## Crystals that contain manganese: calculated maximum atomic spin moment, Fermi velocity and density of states near the Fermi level

The values below are maximum atomic spin moment, Fermi velocity and density of states near the Fermi level of 11 crystals that contain manganese, computed with PBE as implemented in SIESTA 5.4.2. The column for mean atomic mass is derived from the formula alone.

<table>
<tr><th>crystal</th><th>structure</th><th>max. spin moment of an atom (μB)</th><th>mean Fermi velocity (×10⁵ m/s)</th><th>mean atomic mass (u)</th><th>DOS within 0.2 eV of the Fermi level (states/eV per atom)</th></tr>
<tr><td>MnBC</td><td>P-6m2</td><td>3.391</td><td>4.82</td><td>26</td><td>0.3</td></tr>
<tr><td>VMnN2</td><td>R-3m</td><td>2.817</td><td>3.64</td><td>33</td><td>0.7</td></tr>
<tr><td>Mn2PBr</td><td>R3m</td><td>4.526</td><td>1.77</td><td>55</td><td>0.7</td></tr>
<tr><td>MnFe3</td><td>P4/mmm</td><td>2.219</td><td>2.59</td><td>56</td><td>1.1</td></tr>
<tr><td>MnFe2Co</td><td>Imm2</td><td>2.441</td><td>2.62</td><td>56</td><td>1.0</td></tr>
<tr><td>MnFeCoNi</td><td>Pmmm</td><td>3.246</td><td>2.60</td><td>57</td><td>0.9</td></tr>
<tr><td>Mn3Ge</td><td>Cu3Au type</td><td>1.876</td><td>1.75</td><td>59</td><td>1.2</td></tr>
<tr><td>MnCoCuPd</td><td>Pmm2</td><td>3.603</td><td>3.07</td><td>71</td><td>0.8</td></tr>
<tr><td>MnMo</td><td>R-3m</td><td>2.194</td><td>3.97</td><td>75</td><td>1.2</td></tr>
<tr><td>MnAg</td><td>CsCl type</td><td>4.140</td><td>6.44</td><td>81</td><td>0.6</td></tr>
<tr><td>MnCoPd2</td><td>Pmmm</td><td>3.756</td><td>3.06</td><td>82</td><td>0.8</td></tr>
</table>

Most crystals with a higher density of states near the Fermi level show a smaller maximum atomic spin moment, although the pattern is not strict. Compare Mn2PBr and MnBC: the density of states near the Fermi level is 0.7 states/eV per atom for Mn2PBr and 0.3 states/eV per atom for MnBC, yet the maximum atomic spin moment of Mn2PBr, 4.526 μB, is larger than that of MnBC, 3.391 μB. Likewise, MnCoCuPd has a higher density of states near the Fermi level than VMnN2, with 0.8 states/eV per atom against 0.7 states/eV per atom, and yet the maximum atomic spin moment of MnCoCuPd, at 3.603 μB, is larger than the value of 2.817 μB for VMnN2. The maximum atomic spin moment ranges from 1.876 μB for Mn3Ge to 4.526 μB for Mn2PBr.